Change in volume per atom and gap between filled and empty levels of point defects in crystals that contain oxygen

The table lists change in volume per atom and gap between filled and empty levels for 18 point defects in crystals that contain oxygen, calculated at the PBEsol level with the unnamed code.

| crystal | crystal structure | defect | change in volume (%) | gap between filled and empty levels (eV) |
|---|---|---|---|---|
| SiSn6O8 | F-43m | Li-doped, cell of 30 atoms | -3.79 | 0.000 |
| V2O5 | Pmmn | Ru-doped, cell of 28 atoms | -1.45 | 0.151 |
| InGaZnO4 | R3m | Ag-doped, cell of 28 atoms | -0.22 | 0.157 |
| Mg2Al3GaO8 | R-3m | Co-doped, cell of 28 atoms | -0.19 | 1.390 |
| LiTa2AgO6 | R3 | Nb-doped, cell of 40 atoms | -0.01 | 2.216 |
| GaInO3 | P6_3/mmc | Co-doped, cell of 40 atoms | 0.05 | 0.000 |
| MgZnO2 | P3m1 | 11.1% Mn | 0.52 | 0.070 |
| SiO2 | I-42d | 12.5% Fe | 0.61 | 0.738 |
| Zr2HfTiO8 | P2 | S-doped, cell of 48 atoms | 0.83 | 2.429 |
| BaGeB2O6 | R-3 | 7.14% Al | 0.99 | 4.114 |
| InCuO2 | C2/m | Cd-doped, +0.75% biaxial strain in the (11-20) plane, cell of 36 atoms | 1.00 | 0.000 |
| Ge2SnO6 | C2 | Bi-doped, cell of 36 atoms | 1.53 | 0.287 |
| Sc6TeO12 | R-3 | Y-doped, cell of 38 atoms | 1.70 | 3.477 |
| MgPbO3 | R3c | 12.5% Ag | 1.89 | 0.000 |
| CaZnO2 | P-4m2 | Sn-doped, cell of 32 atoms | 4.81 | 0.507 |
| LuVO4 | I4_1/a | 6.25% Se | 6.30 | 1.070 |
| InO | I4/mmm | 25% Pb | 9.47 | 0.000 |
| Al4SnO8 | C2/m | 25% Pb | 13.60 | 0.000 |

Crystals that contain indium (4 in total) average 0.039 eV in gap between filled and empty levels, the others 1.175 eV. Gap between filled and empty levels and change in volume per atom show no clear relation in this table.